Given: the density of states near the Fermi level and minimum optical phonon frequency of 7 crystals of space group P4/mmm, as calculated with rVV10 in VASP.

| crystal | DOS within 0.2 eV of the Fermi level (states/eV per atom) | min. optical phonon at Γ (cm⁻¹) |
|---|---|---|
| Al4Ni3Rh | 0.5 | 123.57 |
| AlGa | 0.4 | 118.99 |
| FeSi2 | 0.4 | 224.30 |
| Al4Ni3Ru | 0.4 | 152.17 |
| CdSnSe2 | 0.2 | 39.97 |
| CdPbSe2 | 0.2 | 26.16 |
| CdGeSe2 | 0.1 | -99.76 |

At 224.30 cm⁻¹, the minimum optical phonon frequency of FeSi2 is the highest. At -99.76 cm⁻¹, that of CdGeSe2 is the lowest. Where the density of states near the Fermi level is higher, the minimum optical phonon frequency tends to be higher as well. The tendency does not hold for Al4Ni3Rh against FeSi2. With a density of states near the Fermi level of 0.5 states/eV per atom against 0.4 states/eV per atom, Al4Ni3Rh still has a minimum optical phonon frequency of 123.57 cm⁻¹, which is lower than the 224.30 cm⁻¹ of FeSi2. Across CdGeSe2 -99.76 cm⁻¹, CdSnSe2 39.97 cm⁻¹, CdPbSe2 26.16 cm⁻¹, where one element moves down its group, the minimum optical phonon frequency shows no steady trend. In the table, a negative frequency stands for an imaginary one. An imaginary frequency means that the structure is not stable in this form.